# Effective electron mass and minimum direct gap of crystals that contain tellurium

Here we compare effective electron mass and minimum direct gap for 9 crystals that contain tellurium. The values come from calculations with revPBE, run in GPAW 26.7.0. Before these calculations, the crystal structures had been relaxed with another method, PBEsol.

\begin{tabular}{lrr}
\hline
crystal & electron mass (mₑ) & minimum direct gap (eV) \\
\hline
Mg2HgTe3 (I-4m2) & 0.116 & 1.2 \\
ZnHg2Te3 (C2) & 0.238 & 0.8 \\
Zn3Cd3Te5Se (Cm) & 0.084 & 0.5 \\
Mg3Te2Se (P-3m1) & 0.240 & 1.6 \\
Li2TeO4 (Cmcm) & 0.578 & 2.2 \\
Y2TeO2 (I4/mmm) & 1.898 & 2.4 \\
AlInCu2Te4 (I-4) & 0.079 & 0.7 \\
Mg3Cd3Te5Se (Cm) & 0.131 & 1.3 \\
Zn2HgTe3 (I-4m2) & 0.053 & 0.6 \\
\hline
\end{tabular}

At the top of the range is Y2TeO2, with the largest minimum direct gap: 2.4 eV. At the bottom is Zn3Cd3Te5Se, with 0.5 eV. Crystals with a larger effective electron mass mostly have a larger minimum direct gap as well. The trend is not strict. ZnHg2Te3 goes against this. Its effective electron mass is larger than that of Mg2HgTe3, 0.238 mₑ against 0.116 mₑ. Yet its minimum direct gap is smaller: 0.8 eV against 1.2 eV. Group the crystals by whether they contain zinc. There are 3 that do, with a mean minimum direct gap of 0.6 eV. The others have a mean of 1.6 eV.